### Table: density, volume per atom and band gap for crystals that contain yttrium

In this table you will find 12 crystals that contain yttrium. I computed their density, volume per atom and band gap with PBE, running Quantum ESPRESSO.

| crystal | structure | density (g/cm³) | volume per atom (Å³) | band gap (eV) |
|---|---|---|---|---|
| YH2F | P4/mmm | 2.3 | 19.80 | 2.558 |
| KYTi2O6 | Amm2 | 4.4 | 12.12 | 2.331 |
| LaY7H8O8 | P4mm | 4.8 | 12.98 | 2.071 |
| LaYSc2O6 | P3m1 | 5.1 | 13.36 | 3.551 |
| YSc4Ga2InN8 | C222 | 5.6 | 11.80 | 1.171 |
| YN | WC type | 5.7 | 14.88 | 0.000 |
| YPbPS | P4/mmm | 6.1 | 24.63 | 0.000 |
| Y2ScInN4 | R-3m | 6.1 | 13.47 | 0.855 |
| YTe | rock salt | 6.1 | 29.28 | 0.000 |
| YSc2In2N5 | I4mm | 6.2 | 12.82 | 0.674 |
| Y2Zr3Hf2Ti | Fmm2 | 7.3 | 24.25 | 0.000 |
| YOs2ReSi2 | Cmmm | 11.9 | 16.52 | 0.000 |

- On the whole, crystals with a higher density have a smaller band gap, though the rule is not strict.
- Compare YSc2In2N5 and YN. The density is 6.2 g/cm³ for YSc2In2N5 and 5.7 g/cm³ for YN, the band gap 0.674 eV and 0.000 eV. Here the crystal with the higher density has the larger band gap, contrary to the trend.
- The 3 crystals that contain oxygen have a mean band gap of 2.651 eV, the others one of 0.584 eV.